### Computed volume per atom and density for crystals of space group R-3m

The volume per atom and density reported here for 10 crystals of space group R-3m are calculated values. They were obtained with SIESTA 5.4.2, using LDA. The mean atomic mass is given for reference and is derived from the chemical formula alone.

| crystal | volume per atom (Å³) | mean atomic mass (u) | density (g/cm³) |
|---|---|---|---|
| Bi | 33.98 | 208.98 | 10.2 |
| In | 25.46 | 114.82 | 7.5 |
| Pb3P2O8 | 12.84 | 62.43 | 8.1 |
| Mo2SiC | 12.53 | 58.00 | 7.7 |
| Zr3TiN4 | 11.04 | 47.20 | 7.1 |
| Sc2AlIn2N5 | 10.97 | 41.66 | 6.3 |
| NaRhO2 | 10.33 | 39.47 | 6.3 |
| TiVC2 | 9.14 | 30.71 | 5.6 |
| Sc2CN | 11.53 | 28.98 | 4.2 |
| Li4Fe3NiO8 | 7.76 | 23.87 | 5.1 |

Of the crystals listed, Bi has the highest density (10.2 g/cm³) and Sc2CN the lowest density (4.2 g/cm³). Where the density is higher, the mean atomic mass is mostly higher too.

This trend is not followed by Pb3P2O8 and In. For Pb3P2O8, the density is 8.1 g/cm³ and the mean atomic mass is 62.43 u, while for In they are 7.5 g/cm³ and 114.82 u. Thus the density of Pb3P2O8 is higher, but its mean atomic mass is lower. In is less dense than Pb3P2O8 even though its atoms are heavier on average. This follows from the volume per atom, which is 25.46 Å³ for In and 12.84 Å³ for Pb3P2O8.